Worked example: the density and volume per atom of crystals of four elements

The following table gives calculated values for the density and volume per atom of 11 crystals of four elements. The calculations were carried out in VASP 6.6.1 with PBEsol.

\begin{tabular}{lrrr}
\hline
crystal & structure & density (g/cm³) & volume per atom (Å³) \\
\hline
TiAl2GaO6 & R3 & 4.7 & 9.4 \\
Ca2NbSnO6 & I4/m & 5.0 & 12.8 \\
Cd4SiSnO8 & F-43m & 6.7 & 12.9 \\
RbYSn2O6 & I-42m & 6.5 & 13.0 \\
Al6Co2CuPt3 & Pmm2 & 9.8 & 13.1 \\
TaWMo2Si8 & Cmm2 & 8.0 & 13.6 \\
Sr2MgGe2O7 & P-42\_1m & 4.3 & 14.7 \\
Mg3CdHg4O8 & Pm & 7.8 & 14.8 \\
CuPd2AsP & Pmm2 & 7.4 & 17.1 \\
Ge2BiSbS5 & Cm & 5.1 & 23.2 \\
AlGaIn2As4 & I-4 & 5.1 & 25.3 \\
\hline
\end{tabular}

Among these crystals, the density is highest for Al6Co2CuPt3 and lowest for Sr2MgGe2O7, with values of 9.8 g/cm³ and 4.3 g/cm³ respectively. For the crystals listed, density and volume per atom appear to be unrelated. Density can be written as the mean atomic mass divided by the volume per atom. Using u for the mass and Å³ for the volume, the density in g/cm³ is this ratio times 1.6605. For Ca2NbSnO6 the density is 5.0 g/cm³ and for Ge2BiSbS5 it is 5.1 g/cm³, almost the same value. The volume per atom, on the other hand, is 12.8 Å³ for Ca2NbSnO6 and 23.2 Å³ for Ge2BiSbS5.